What follows is a table of volume per atom, band gap and formation energy for 11 crystals that contain silicon, computed with ABINIT 10.8.3 at the PBEsol level.

| crystal | structure | volume per atom (Å³) | band gap (eV) | formation energy (eV/atom) |
|---|---|---|---|---|
| ZrHfTiSiO8 | I-4 | 10.11 | 3.2 | −3.28 |
| SiO2 | I-42d | 15.22 | 5.9 | −2.87 |
| SiGeO4 | P-42_1m | 8.58 | 3.0 | −2.25 |
| SiGeO4 | F-43m | 18.84 | 4.3 | −2.18 |
| SnSiO4 | P2_1/c | 9.84 | 2.1 | −2.16 |
| HfRuSi | Pnma | 15.52 | 0.0 | −0.95 |
| HfPd2Si2 | I4/mmm | 15.39 | 0.0 | −0.77 |
| TiTa2Si6 | C222 | 14.13 | 0.0 | −0.63 |
| NiSi2 | fluorite | 13.04 | 0.0 | −0.45 |
| ZrMoSi3Ge | Amm2 | 15.06 | 0.0 | −0.42 |
| WMoSi2C4 | P3m1 | 11.39 | 0.0 | 0.18 |

In this table, the formation energy and the volume per atom show no clear relation to each other.